### Mean nearest-neighbour distance, density and formation energy for crystals of space group Cm

We calculated the mean nearest-neighbour distance, density and formation energy of 15 crystals of space group Cm at the PBE level with the unnamed code. The values are listed in the table below. The mean atomic mass requires no calculation, being determined by the composition of each crystal.

```
crystal        mean nearest-neighbour distance (Å)  density (g/cm³)  formation energy (eV/atom)  mean atomic mass (u)
Cs4NbBiBr9Cl3                                2.856            3.761                      -1.464                    92
Mg2ZnCdS4                                    2.423            3.193                      -1.075                    44
Zn7HgSe2S6                                   2.384            4.808                      -0.693                    63
Ca2Be4As3P                                   2.410            3.564                      -0.648                    37
Mg3Zn5Te8                                    2.703            4.699                      -0.603                    89
Al2Ga2AsN3                                   2.013            4.663                      -0.444                    39
Al2SbP                                       2.464            3.423                      -0.353                    52
FeCoNi4B6                                    1.949            7.172                      -0.294                    35
GaIn3AsP3                                    2.504            4.702                      -0.258                    73
GaIn3As4                                     2.587            5.275                      -0.241                    89
W5Mo2C7                                      2.201           13.511                      -0.208                    85
GaNiAgPd                                     2.635            9.621                      -0.149                    86
AlIn5N6                                      2.062            6.310                      -0.091                    57
Ga6SbAs3N2                                   2.281            5.485                      -0.047                    66
SiGe2Pb                                      2.516            5.846                       0.193                    95
```

The values of mean nearest-neighbour distance span the interval between 1.949 Å, for FeCoNi4B6, and 2.856 Å, for Cs4NbBiBr9Cl3. The mean atomic mass and the mean nearest-neighbour distance are positively correlated in this set, in that a higher mean atomic mass usually goes together with a larger mean nearest-neighbour distance. W5Mo2C7 and Al2SbP depart from this trend: W5Mo2C7 has the higher mean atomic mass (85 u against 52 u), yet its mean nearest-neighbour distance is smaller (2.201 Å against 2.464 Å).

Whether each of these crystals can actually be prepared is not addressed by the calculations, and several exist only as theoretical structures.